## A survey of maximum shift of a host atom, outward shift of the neighbours and gap between filled and empty levels in point defects in crystals that contain tin

All entries in the table below, the maximum shift of a host atom, outward shift of the neighbours and gap between filled and empty levels of 11 point defects in crystals that contain tin, are results of calculations with r2SCAN performed in the unnamed code.

| crystal | crystal structure | defect | max. shift of a host atom (Å) | mean outward shift of neighbours (Å) | gap between filled and empty levels (eV) |
|---|---|---|---|---|---|
| Mg2SnPbSe4 | Pmm2 | Pb-on-Sn antisite, cell of 32 atoms | 0.040 | 0.03 | 1.086 |
| BeSnAs2 | I-42d | Be vacancy, cell of 31 atoms | 0.088 | -0.08 | 0.000 |
| SnPbTeS | R3m | S vacancy, cell of 27 atoms | 0.090 | -0.06 | 0.271 |
| CdSnO3 | R3c | Sn-on-Cd antisite, cell of 40 atoms | 0.127 | 0.10 | 0.618 |
| HgSnCO | R3m | C vacancy, cell of 63 atoms | 0.195 | -0.03 | 0.215 |
| SnO2 | Pbcn | Sn vacancy, cell of 47 atoms | 0.210 | 0.04 | 0.000 |
| Si4SnC5 | I-4m2 | C vacancy (site 3 of 3), cell of 49 atoms | 0.216 | -0.06 | 0.886 |
| Si8Ge3Sn | Cm | Si vacancy (site 4 of 8), cell of 23 atoms | 0.231 | -0.02 | 0.000 |
| SnSiO4 | Cmmm | O vacancy (3-fold site), −1% biaxial strain in the (001) plane, cell of 23 atoms | 0.241 | 0.12 | 2.977 |
| Sr2HfSnO6 | C2/m | Sr vacancy, cell of 29 atoms | 0.260 | 0.24 | 0.000 |
| Si3SnC4 | P3m1 | Si-on-C antisite (site 3 of 4), −1.5% biaxial strain in the (0001) plane, cell of 32 atoms | 0.281 | 0.21 | 0.556 |

Knowing the gap between filled and empty levels of a crystal here tells us little about its outward shift of the neighbours, since the two do not appear to be related in any clear way. The 4 crystals that contain silicon have a mean gap between filled and empty levels of 1.105 eV, the others one of 0.313 eV.